For 11 point defects in crystals that contain oxygen, the change in volume per atom, maximum gap near the Fermi level and distance to the site's neighbours were calculated with PBEsol using VASP 6.6.1. The results are given in the table below.

```
crystal    crystal structure                      defect  change in volume (%)  max. gap near the Fermi level (eV)  mean distance to neighbours (Å)
ZrO2                  Pca2_1                      25% Nb                -1.800                                2.96                             2.11
MgZnSiO4                Imma  Li-doped, cell of 28 atoms                -1.134                                3.62                             2.09
LiNbO3                   R3c  Ti-doped, cell of 40 atoms                -0.506                                3.29                             1.97
Mg2ZnCdO4               Amm2  Al-doped, cell of 32 atoms                -0.282                                1.33                             1.82
MgZn2O3                 P3m1  Cu-doped, cell of 36 atoms                -0.195                                0.50                             1.98
YAlO3                   Imma  Cd-doped, cell of 40 atoms                 0.113                                4.26                             2.34
ZnO                rock salt                       25% H                 2.083                                0.99                             2.15
Mg3ZnO4                Pm-3m  Ag-doped, cell of 32 atoms                 2.145                                1.38                             2.25
Sc2Si2O7                C2/m  Pb-doped, cell of 33 atoms                 2.622                                3.14                             2.37
HfCdB2O6                 R-3  Bi-doped, cell of 40 atoms                 3.926                                3.60                             2.41
Ga4GeO8                 C2/m                    12.5% Pb                 6.285                                1.21                             2.26
```

- Of the crystals in the table, Ga4GeO8 with 12.5% Pb had the largest change in volume per atom (6.285 %) and ZrO2 with 25% Nb the smallest change in volume per atom (-1.800 %).
- Crystals with a larger change in volume per atom generally had a larger distance to the site's neighbours, although the trend was not strict.
- An exception was Al-doped Mg2ZnCdO4, whose change in volume per atom of -0.282 % exceeded the -1.800 % of ZrO2 with 25% Nb, while its distance to the site's neighbours of 1.82 Å was smaller than the 2.11 Å of ZrO2 with 25% Nb.
- A further exception was found for Ag-doped Mg3ZnO4 and Cd-doped YAlO3. Although the change in volume per atom of Ag-doped Mg3ZnO4 was larger (2.145 % vs. 0.113 %), its distance to the site's neighbours of 2.25 Å was smaller than the 2.34 Å of Cd-doped YAlO3.